# Films with (010) faces: minimum direct gap and surface energy

This table collects calculated minimum direct gap and surface energy for 20 films with (010) faces, obtained with PBEsol as implemented in VASP.

| crystal | crystal structure | film | minimum direct gap (eV) | surface energy (J/m²) |
|---|---|---|---|---|
| AlB3As2P2(010) | Cm | 8.5 Å | 0.4 | 1.02 |
| GaIn2As3(010) | Cc | 19.0 Å | 0.5 | 0.60 |
| Ba2TaBiO6(010) | C2/m | 12.1 Å | 2.5 | 0.69 |
| ZrHfO4(010) | Pmmn | 3.6 Å | 3.7 | 0.99 |
| HfTiO4(010) | Pc | 9.9 Å | 3.1 | 1.56 |
| Ga2SiGeO7(010) | Cm | 8.2 Å | 3.0 | 1.05 |
| BiSbSe3(010) | Cc | 7.5 Å | 1.2 | 0.20 |
| GaIn2P3(010) | Imm2 | 6.1 Å | 1.0 | 0.79 |
| Mg4CdO5(010) | Immm | 8.7 Å | 2.2 | 0.82 |
| Ga3AsP2(010) | Cm | 5.8 Å | 0.6 | 0.83 |
| SiGeO4(010) | P2_1/c | 8.6 Å | 3.0 | 1.16 |
| InBiS3(010) | P2_1/m | 7.7 Å | 1.9 | 0.40 |
| AlGaAsP(010) | Pmc2_1 | 6.8 Å | 1.3 | 0.60 |
| Al3Ga2As2P3(010) | Cm | 5.9 Å | 0.6 | 0.92 |
| BaCl2(010) | Pnma | 9.3 Å | 5.1 | 0.29 |
| Cd3Se2S(010) | Cmc2_1 | 3.7 Å | 1.8 | 0.28 |
| Cd2SeS(010) | Pmc2_1 | 14.6 Å | 1.0 | 0.32 |
| ScIn2Cu3O6(010) | C2/m | 4.9 Å | 0.8 | 1.02 |
| In6AsP5(010) | Cm | 18.8 Å | 0.8 | 0.69 |
| ZrO2(010) | Pca2_1 | 5.1 Å | 3.4 | 1.61 |

The minimum direct gap and the surface energy show no clear relation in this table. At 1.61 J/m², the surface energy of ZrO2(010) is the highest in the table, while BiSbSe3(010) has the lowest, 0.20 J/m². Taking only the 3 crystals that contain selenium, the mean surface energy comes to 0.27 J/m². The remaining crystals give 0.88 J/m².